Results for crystals that contain germanium: mean nearest-neighbour distance and formation energy

Using VASP at the r2SCAN level, I obtained the mean nearest-neighbour distance and formation energy of 6 crystals that contain germanium, as listed below. I did not calculate the mean atomic mass. It is fixed by the chemical formula alone.

```
crystal                mean nearest-neighbour distance (Å)  mean atomic mass (u)  formation energy (eV/atom)
MgCdGe (half-Heusler)                                 2.78                    70                     -0.1438
Ge3Sn2Pb3 (P3m1)                                      2.73                   135                      0.2318
Ba2HfGeO6 (P4/mmm)                                    2.14                    62                     -3.0637
SrPd2GeAs (I4mm)                                      2.69                    90                     -0.8129
Pd4SiGe3 (I4mm)                                       2.52                    84                     -0.3719
TiVSi2Ge2 (C2)                                        2.54                    50                     -0.3295
```

The mean nearest-neighbour distance ranges from 2.14 Å for Ba2HfGeO6 up to 2.78 Å for MgCdGe. In most cases, the crystal with the larger mean nearest-neighbour distance also has the higher formation energy. Not every pair follows this. For MgCdGe the mean nearest-neighbour distance is 2.78 Å and for Ge3Sn2Pb3 it is 2.73 Å, so MgCdGe has the larger mean nearest-neighbour distance, yet the formation energy of MgCdGe, -0.1438 eV/atom, is lower than that of Ge3Sn2Pb3, 0.2318 eV/atom.